Here you will find 11 point defects in crystals that contain oxygen, each with its change in volume per atom and gap between filled and empty levels as calculated in the unnamed code at the r2SCAN+rVV10 level.

```
crystal     crystal structure                      defect  change in volume (%)  gap between filled and empty levels (eV)
Sc2Ge2O7                 C2/m  Se-doped, cell of 33 atoms                   1.7                                      3.73
Ga3InO6                    Cm                    16.7% Si                   0.7                                      0.00
MgGa2O4                  Imma  Sn-doped, cell of 56 atoms                   2.0                                      0.00
Ba4Zr3O10              I4/mmm  Cs-doped, cell of 34 atoms                   1.3                                      0.00
Ba3MoO6                  C2/m  Sr-doped, cell of 40 atoms                  -1.7                                      2.39
SiO2                 P4_2/mnm   C-doped, cell of 48 atoms                   1.3                                      3.43
GeNi2O4                spinel  Br-doped, cell of 28 atoms                   5.6                                      0.00
YTaO4                    C2/c  Zr-doped, cell of 24 atoms                  -2.4                                      0.07
Mg3Zn2CdO6               P31m  Li-doped, cell of 36 atoms                  -1.0                                      0.00
LiNbO3                    R-3   P-doped, cell of 40 atoms                   6.8                                      1.24
Ba3HfTi2O9               Pmm2  Pb-doped, cell of 30 atoms                  -0.3                                      2.74
```

No clear link between the change in volume per atom and the gap between filled and empty levels shows up in these results.